Table of band gaps for crystals that contain selenium

We calculated the band gaps of 13 crystals that contain selenium with LDA. The runs were done in GPAW 26.7.0 with local orbitals. The table shows the results. The crystal structures were relaxed beforehand with a different method, r2SCAN. The calculations do not give the mean atomic mass. The formula does.

| crystal | mean atomic mass (u) | band gap (eV) |
|---|---|---|
| MnCdSe2 (Cm) | 81.32 | 0.61 |
| Be2SeS (P-4m2) | 32.26 | 3.60 |
| Hg2SeS (P-4m2) | 128.05 | 0.00 |
| Mg2SeS (P-4m2) | 39.91 | 2.56 |
| Al4Cu4Te3SeS4 (P1) | 59.51 | 0.98 |
| Cd2TeSe (P-4m2) | 107.85 | 0.24 |
| Cd5SnSeS5 (Cm) | 76.67 | 1.07 |
| TeSe3 (R-3c) | 91.13 | 0.00 |
| Ca2SeS (P-4m2) | 47.80 | 2.85 |
| Al2Se2S (Cm) | 48.79 | 1.24 |
| Zn2AlAgSe4 (I-42m) | 72.69 | 0.90 |
| SiSeS (P4/mbm) | 46.37 | 0.00 |
| MoSe2 (rutile) | 84.63 | 0.00 |

Consider Be2SeS 3.60 eV, Mg2SeS 2.56 eV, Ca2SeS 2.85 eV. One element goes down a group from each crystal to the next. The band gap does not change in one direction. The mean atomic mass and the band gap tend to move in opposite directions. A higher mean atomic mass mostly goes with a smaller band gap.

The tendency does not hold for Cd5SnSeS5 and SiSeS. The mean atomic mass of Cd5SnSeS5 is higher (76.67 u, against 46.37 u for SiSeS). Its band gap is larger (1.07 eV, against 0.00 eV). The 8 crystals that contain sulfur have a mean band gap of 1.54 eV. The others have a mean of 0.35 eV.